For 13 crystals of four elements, we calculated the formation energy, minimum direct gap and mean nearest-neighbour distance with SOGGA, using VASP 6.6.1. The results are collected in the table below. The mean atomic mass in the table is not a result of the calculations but follows directly from the formula.

```
crystal      structure  formation energy (eV/atom)  mean atomic mass (u)  minimum direct gap (eV)  mean nearest-neighbour distance (Å)
Al4SeC2S           I-4                      -0.409                    30                      1.3                                 2.07
Al3GaIn2N6        P3m1                      -0.739                    39                      0.7                                 1.93
YSc2InN4        P4/mmm                      -1.374                    44                      0.4                                 2.31
Zn2BeSeS2        I-4m2                      -0.763                    47                      2.4                                 2.24
Al3GaIn2P6        P3m1                      -0.324                    47                      1.1                                 2.39
Zn3BeSeS3          R3m                      -0.770                    48                      2.4                                 2.21
Cu2HgSiS4       Pmn2_1                      -0.427                    61                      0.6                                 2.22
Zn2CdSeS2        I-4m2                      -0.647                    64                      1.3                                 2.38
Al3GaIn2As6       P3m1                      -0.239                    69                      0.3                                 2.48
CaCu2GeSe4       I-42m                      -0.566                    69                      0.8                                 2.44
Cu2HgSiTe4      Pmn2_1                      -0.055                   108                      0.2                                 2.56
MgHg2PbTe4         R3m                      -0.233                   143                      0.3                                 2.83
ZnHg2PbTe4         R3m                      -0.125                   148                      0.3                                 2.78
```

In the series Al3GaIn2N6 0.7 eV, Al3GaIn2P6 1.1 eV, Al3GaIn2As6 0.3 eV, only one element changes, moving down a group of the periodic table, but the minimum direct gap does not change in one direction throughout. Crystals with a larger minimum direct gap tend to have a lower formation energy, although the trend is not strict. Compared with YSc2InN4, Al4SeC2S has a larger minimum direct gap (1.3 eV versus 0.4 eV) but a formation energy that is higher (-0.409 eV/atom versus -1.374 eV/atom), contrary to the general tendency.